Crystals that contain aluminium: calculated density and formation energy

Here we compare 14 crystals that contain aluminium in terms of their density and formation energy. The values were computed with optB88-vdW, using SIESTA.

```json
[
  {"crystal": "Al3B5N8 (Imm2)", "density (g/cm³)": 2.449, "formation energy (eV/atom)": -1.09},
  {"crystal": "AlAs (zinc blende)", "density (g/cm³)": 3.537, "formation energy (eV/atom)": -0.62},
  {"crystal": "AlGa3In2As6 (Cm)", "density (g/cm³)": 4.895, "formation energy (eV/atom)": -0.34},
  {"crystal": "AlGa2In2BAs6 (Cm)", "density (g/cm³)": 4.957, "formation energy (eV/atom)": -0.21},
  {"crystal": "AlGaIn2B2As6 (Cm)", "density (g/cm³)": 4.997, "formation energy (eV/atom)": -0.10},
  {"crystal": "AlIn5Sb6 (P3m1)", "density (g/cm³)": 5.155, "formation energy (eV/atom)": -0.12},
  {"crystal": "LaScAl2O6 (R32)", "density (g/cm³)": 5.252, "formation energy (eV/atom)": -3.58},
  {"crystal": "LuYAl2O6 (P-3m1)", "density (g/cm³)": 5.801, "formation energy (eV/atom)": -3.58},
  {"crystal": "AlCo (CsCl type)", "density (g/cm³)": 6.079, "formation energy (eV/atom)": -0.61},
  {"crystal": "LaAlO3 (Imma)", "density (g/cm³)": 6.346, "formation energy (eV/atom)": -3.67},
  {"crystal": "LaAlO3 (I4/mcm)", "density (g/cm³)": 6.351, "formation energy (eV/atom)": -3.67},
  {"crystal": "AlGaInN3 (C2/m)", "density (g/cm³)": 6.604, "formation energy (eV/atom)": -0.51},
  {"crystal": "AlFePtRh (Pmmm)", "density (g/cm³)": 11.132, "formation energy (eV/atom)": -0.56},
  {"crystal": "TaAl2W3Mo2 (C2)", "density (g/cm³)": 12.757, "formation energy (eV/atom)": -0.14}
]
```

The formation energy does not follow the density in any recognisable way across this set. Of the crystals in the table, TaAl2W3Mo2 has the highest density, at 12.757 g/cm³, and Al3B5N8 the lowest, at 2.449 g/cm³.

With a density of 5.155 g/cm³ for AlIn5Sb6 and 5.252 g/cm³ for LaScAl2O6, the two crystals are close in this respect, but their formation energy values of -0.12 eV/atom and -3.58 eV/atom are clearly apart. Averaged over the 3 crystals that contain boron, the density is 4.134 g/cm³, compared with 6.719 g/cm³ for the remaining ones.